### Crystals that contain bismuth: computed minimum direct gap and mean nearest-neighbour distance

We calculated the minimum direct gap and mean nearest-neighbour distance of 11 crystals that contain bismuth. The method was PBEsol, and the program was VASP 6.6.1. The results are in the table. No calculation was needed for the mean atomic mass. The formula fixed it. The results did not tell us which crystals can be made. Some of them exist only on paper.

```
crystal	structure	minimum direct gap (eV)	mean atomic mass (u)	mean nearest-neighbour distance (Å)
ScBiO3	P6_3/mmc	1.738	60.4	2.226
Bi3Se4Br	C2/m	0.963	127.8	2.813
TiRuBi2O6	R-3	0.628	66.3	2.058
Sr6BiPN2	Fm-3m	0.291	79.4	2.762
Cs2NaBiBr6	Fm-3m	3.203	97.7	3.070
V2GaBiO8	P-1	1.724	42.4	1.815
Li3BiO4	I-43m	1.199	36.7	2.008
NaTi2BiO6	P4/mmm	2.314	42.4	2.075
Ca2MgBi2H4O10	P-1	1.492	36.1	1.688
NaBiO3	R-3	1.358	56.0	2.157
ZrPbBi2O6	Pmm2	1.025	81.2	2.136
```

The mean nearest-neighbour distance was largest for Cs2NaBiBr6 (3.070 Å) and smallest for Ca2MgBi2H4O10 (1.688 Å). Mean nearest-neighbour distance and mean atomic mass tended to rise together. A larger mean nearest-neighbour distance usually came with a higher mean atomic mass. Compare ScBiO3 with ZrPbBi2O6. The mean nearest-neighbour distance of ScBiO3 was 2.226 Å, that of ZrPbBi2O6 was 2.136 Å. The mean atomic mass came to 60.4 u and 81.2 u. So the mean atomic mass of ScBiO3 was lower, against the tendency. A similar mean nearest-neighbour distance did not mean a similar mean atomic mass. Bi3Se4Br and Sr6BiPN2 had mean nearest-neighbour distance values of 2.813 Å and 2.762 Å, but mean atomic mass values of 127.8 u and 79.4 u.